# Formation energy, maximum atomic spin moment and volume per atom for a set of crystals that contain cobalt

The following table gives calculated values for 9 crystals that contain cobalt: the formation energy, maximum atomic spin moment and volume per atom, obtained with PBE in VASP 6.6.1. The mean atomic mass is simply worked out from the formula, not obtained from the calculations.

```
crystal     structure  mean atomic mass (u)  formation energy (eV/atom)  max. spin moment of an atom (μB)  volume per atom (Å³)
Ta9CoRe4     P6_3/mmc                   174                       −0.10                               0.0                  17.3
Lu2CoGe2         C2/m                   111                       −0.74                               0.0                  18.7
Co2PtAs2         Ibam                    93                       −0.09                               0.0                  14.6
CoGeSn           Pbca                    83                       −0.05                               0.0                  18.9
La2Co12As7        P-6                    72                       −0.43                               1.1                  14.0
FeCoMo           Cmcm                    70                        0.00                               1.6                  12.1
Nb3Fe2CoB       Fd-3m                    66                       −0.16                               1.9                  13.7
YMn3CoB        P6/mmm                    54                       −0.13                               2.0                  13.2
Y4Co4CuP8        Amm2                    53                       −0.95                               0.5                  15.9
```

There is a general trend in the table. When the volume per atom is larger, the maximum atomic spin moment is in most cases smaller. An exception can be seen in Nb3Fe2CoB and FeCoMo. With a volume per atom of 13.7 Å³ against 12.1 Å³, Nb3Fe2CoB has the larger volume per atom, and still its maximum atomic spin moment is larger: 1.9 μB against 1.6 μB for FeCoMo.